Calculated volume per atom and lattice parameter c for crystals of the NiAs type

The table below gives the volume per atom and lattice parameter c of 15 crystals of the NiAs type, calculated with rev-vdW-DF2 in CP2K.

```
crystal  volume per atom (Å³)  c (Å)
WN                       10.1   5.79
NbN                      11.0   5.87
ScN                      11.7   5.50
HfN                      11.9   5.61
AlRh                     14.2   7.85
ZnS                      16.8   5.92
HfP                      18.3   6.39
ZnSe                     19.5   6.21
PtSn                     21.3   5.52
IrPb                     22.2   5.57
PdPb                     23.3   5.61
PtPb                     23.5   5.56
AuSn                     24.1   5.63
PbS                      27.9   7.46
InSn                     30.7   6.49
```

If we sort the table by volume per atom, InSn comes out on top with 30.7 Å³ and WN at the bottom with 10.1 Å³. The lattice parameter c and the volume per atom of these crystals do not follow each other in any clear way.

A similar lattice parameter c does not mean a similar volume per atom. For ScN the values are 5.50 Å and 11.7 Å³, for PtPb they are 5.56 Å and 23.5 Å³. The 4 crystals that contain nitrogen have a mean volume per atom of 11.2 Å³. For the others the mean is 22.0 Å³.